Calculated values of the change in volume per atom and distance to the site's neighbours follow for 10 point defects in crystals that contain strontium. The method is MACE-MPA-0, and the program is MACE 0.3.16.

```
crystal,crystal structure,defect,change in volume (%),mean distance to neighbours (Å)
Ba2SrTi3O9,Cm,"Ta-doped, cell of 30 atoms",-0.135,2.015
SrHfO3,Imma,"K-doped, cell of 30 atoms",0.263,2.843
BaSrRu2O6,Imm2,16.7% N,0.489,1.825
SrSi6N8,Imm2,"C-doped, cell of 30 atoms",0.522,1.799
SrTl,P4/mmm,"Ba-doped, +2.4% biaxial strain in the (001) plane, cell of 32 atoms",0.577,3.859
Sr2TiO4,I4/mmm,2.78% Se,2.308,2.550
Sr2In2O5,Ima2,5% P,3.000,2.460
Sr2SnO4,Cmce,"Bi-doped, cell of 28 atoms",3.656,2.188
BaSrTi2O6,R3m,8.33% Cl,5.722,2.431
SrZrNb2O8,C2,6.25% As,15.340,2.324
```

The largest distance to the site's neighbours belongs to Ba-doped SrTl (3.859 Å), the smallest distance to the site's neighbours to C-doped SrSi6N8 (1.799 Å). Between the change in volume per atom and the distance to the site's neighbours there is no clear relation in this data.